# Crystals of space group P4mm that contain iridium and their mean nearest-neighbour distance, density and formation energy

GPAW 26.7.0 calculations with PBE supplied the mean nearest-neighbour distance, density and formation energy of the 6 crystals of space group P4mm that contain iridium tabulated below. Unlike the other columns, the mean atomic mass requires no calculation beyond the formula.

| crystal | mean nearest-neighbour distance (Å) | mean atomic mass (u) | density (g/cm³) | formation energy (eV/atom) |
|---|---|---|---|---|
| TiTaNbIr9 | 2.7513 | 171.0 | 19.1 | −0.67 |
| NiAgIr2 | 2.6414 | 137.8 | 15.9 | 0.17 |
| AlAgPtIr | 2.6856 | 130.5 | 14.0 | −0.21 |
| Al3NiPtIr | 2.5753 | 87.8 | 10.7 | −0.82 |
| PtIrRu3Si5 | 2.5619 | 83.1 | 10.4 | −0.44 |
| Al3NiIrRu | 2.5564 | 72.2 | 9.1 | −0.76 |

- Between Al3NiIrRu, at 2.5564 Å, and TiTaNbIr9, at 2.7513 Å, lie all other mean nearest-neighbour distances of the table.
- The mean nearest-neighbour distance and the mean atomic mass mostly rise together in this table.
- AlAgPtIr runs against this tendency: its mean nearest-neighbour distance of 2.6856 Å is larger than that of NiAgIr2 (2.6414 Å), yet its mean atomic mass, 130.5 u, is lower than the 137.8 u of NiAgIr2.